This section reports calculated band gap and lattice parameter a for 12 crystals of space group R32 that contain sulfur. All values were obtained with PBE as implemented in VASP.

```
crystal    band gap (eV)  a (Å)
Ti3S2              0.000  5.435
ZrHf2S3            0.000  5.911
Ni3S2              0.000  5.726
Zr2HfS3            0.000  5.946
GaInS3             0.172  6.451
Al3S2              0.000  7.536
Ag3SI              0.270  7.130
LuYS3              2.448  6.830
Sc2PbB2S7          2.214  6.264
Zr3Te2S            0.000  6.402
In4Se3S3           0.000  6.837
Sc4S3O3            1.382  5.856
```

At the two ends of the range in lattice parameter a are Ti3S2, with 5.435 Å, and Al3S2, with 7.536 Å. For the crystals listed, the lattice parameter a gives no reliable indication of the band gap. ZrHf2S3 and Sc4S3O3 differ little in lattice parameter a, with 5.911 Å and 5.856 Å respectively, but considerably in band gap, with 0.000 eV and 1.382 eV. The band gaps obtained with PBE tend to be smaller than those found by measurement.